# Results for crystals that contain sodium: mean nearest-neighbour distance, shear modulus and elastic constant C11

This memo covers 15 crystals that contain sodium. For each one the table gives mean nearest-neighbour distance, shear modulus and elastic constant C11, as calculated with PET-OMat-S in UPET.

```
crystal      structure  mean nearest-neighbour distance (Å)  shear modulus (GPa)  C11 (GPa)
NaLiHfWO6           R3                                 2.02                78.03     210.92
NaCo4Sb12         Im-3                                 2.61                48.97     171.43
NaNi4Sb12         Im-3                                 2.65                29.55     131.10
Na2Be3S4         P-6m2                                 2.22                18.94     118.58
NaCu2      cubic Laves                                 2.70                28.28      91.80
NaCuSe          P4/nmm                                 2.70                19.94      84.05
Na6MnO4         P6_3mc                                 2.22                20.47      77.12
NaSrP           P4/nmm                                 2.82                11.45      57.73
NaH          rock salt                                 2.42                17.52      47.73
Na2O             Pn-3m                                 2.19                16.76      35.48
NaAg3Cl4         P-43m                                 2.63                 3.46      28.31
KNa2Sb         Heusler                                 3.38                11.09      28.03
NaPbSb          P4/nmm                                 3.20                 2.66      23.55
Na3CrI6          P-31c                                 2.91                 4.77      19.16
NaI        zinc blende                                 3.10                 1.80      11.98
```

The highest elastic constant C11 in the table belongs to NaLiHfWO6, at 210.92 GPa, and the lowest to NaI, at 11.98 GPa. In most cases a higher shear modulus goes along with a higher elastic constant C11. Na6MnO4 goes against this: its shear modulus is higher than that of Na2Be3S4 (20.47 GPa against 18.94 GPa), yet its elastic constant C11 is lower (77.12 GPa against 118.58 GPa).